**Band gaps for crystals of space group P-3m1**

The table holds calculated band gaps. It covers 17 crystals of space group P-3m1. The method is HSEsol, and the program is VASP. The structures used here come from an earlier relaxation with r2SCAN. The column of mean atomic mass comes from the chemical formula alone.

| crystal | band gap (eV) | mean atomic mass (u) |
|---|---|---|
| Be2HgP2 | 0.000 | 56 |
| MgBe2P2 | 1.230 | 21 |
| W2MoS9 | 0.000 | 63 |
| K3Mg2CdF9 | 7.515 | 30 |
| Li2LaYCu4P4 | 0.000 | 52 |
| HgPb2Te3 | 0.000 | 166 |
| CaBe2P2 | 1.324 | 24 |
| Cs3Sn2PbI9 | 1.008 | 132 |
| Ag3Bi2SbS6 | 0.701 | 88 |
| Si5Ge | 0.838 | 36 |
| GeSn | 0.000 | 96 |
| YScAl2O6 | 5.551 | 28 |
| CaZn2Sb2 | 0.453 | 83 |
| Sc3C2F | 1.160 | 30 |
| W2MoO9 | 1.154 | 51 |
| HgPt2Se3 | 0.000 | 138 |
| LaYAl2O6 | 5.026 | 38 |

For the 3 crystals that contain oxygen, the band gap averages 3.910 eV. For all others it averages 1.016 eV. Where the band gap is larger, the mean atomic mass is usually lower. Compare Cs3Sn2PbI9 with Li2LaYCu4P4. The band gap of Cs3Sn2PbI9, 1.008 eV, is larger than the 0.000 eV of Li2LaYCu4P4. The mean atomic mass of Cs3Sn2PbI9, 132 u, is higher than the 52 u of Li2LaYCu4P4. This goes against the tendency.